# Table of effective electron mass and band gap for crystals that contain indium

For 7 crystals that contain indium I calculated the effective electron mass and band gap with LDA, running the calculations in VASP. The results are in the table that follows. The crystal structures used here had already been relaxed with PBEsol. I did not calculate the mean atomic mass. It comes directly from the chemical formula.

| crystal | electron mass (mₑ) | band gap (eV) | mean atomic mass (u) |
|---|---|---|---|
| ScInO3 (R32) | 0.4 | 2.86 | 42 |
| YScIn2N4 (P2/m) | 0.3 | 1.77 | 52 |
| ScAl2InN4 (I-4) | 0.3 | 2.60 | 34 |
| Al3InAs3P (Pm) | 0.3 | 1.00 | 56 |
| AlGaInP3 (C222) | 0.2 | 1.36 | 51 |
| ScInN2 (P4/mmm) | 0.1 | 0.61 | 47 |
| AlGa2In2P5 (Imm2) | 0.1 | 1.14 | 55 |

I find the largest band gap for ScInO3, 2.86 eV, and the smallest for ScInN2, 0.61 eV. A larger band gap usually goes with a larger effective electron mass here.

The tendency does not hold for AlGaInP3 and Al3InAs3P. The band gap of AlGaInP3 is 1.36 eV and that of Al3InAs3P is 1.00 eV, but the effective electron mass of AlGaInP3, 0.2 mₑ, is smaller than the 0.3 mₑ of Al3InAs3P. The 3 crystals that contain phosphorus have a mean band gap of 1.17 eV, the others one of 1.96 eV.